Effective electron mass and minimum direct gap for a set of crystals that contain magnesium

This table lists the effective electron mass and minimum direct gap of 7 crystals that contain magnesium, which I calculated with PW91 in FLEUR MaX-R8.1. Before these calculations, the crystal structures were relaxed with PBE.

<table>
<tr><th>crystal</th><th>structure</th><th>electron mass (mₑ)</th><th>minimum direct gap (eV)</th></tr>
<tr><td>MgTe</td><td>wurtzite</td><td>0.172</td><td>2.4</td></tr>
<tr><td>MgPbTeSe</td><td>R3m</td><td>0.228</td><td>0.9</td></tr>
<tr><td>MgO</td><td>rock salt</td><td>0.343</td><td>4.5</td></tr>
<tr><td>Mg2SiGeO6</td><td>R3</td><td>0.399</td><td>4.6</td></tr>
<tr><td>Mg2HfGeO6</td><td>R3</td><td>0.449</td><td>3.8</td></tr>
<tr><td>MgH2</td><td>rutile</td><td>0.481</td><td>4.6</td></tr>
<tr><td>MgF2</td><td>rutile</td><td>0.531</td><td>6.9</td></tr>
</table>

Of all the crystals here, MgF2 has the largest minimum direct gap (6.9 eV) and MgPbTeSe the smallest minimum direct gap (0.9 eV). I see a tendency for crystals with a larger effective electron mass to have a larger minimum direct gap too, with some exceptions. MgPbTeSe has a larger effective electron mass than MgTe (0.228 mₑ against 0.172 mₑ), yet its minimum direct gap is smaller (0.9 eV against 2.4 eV).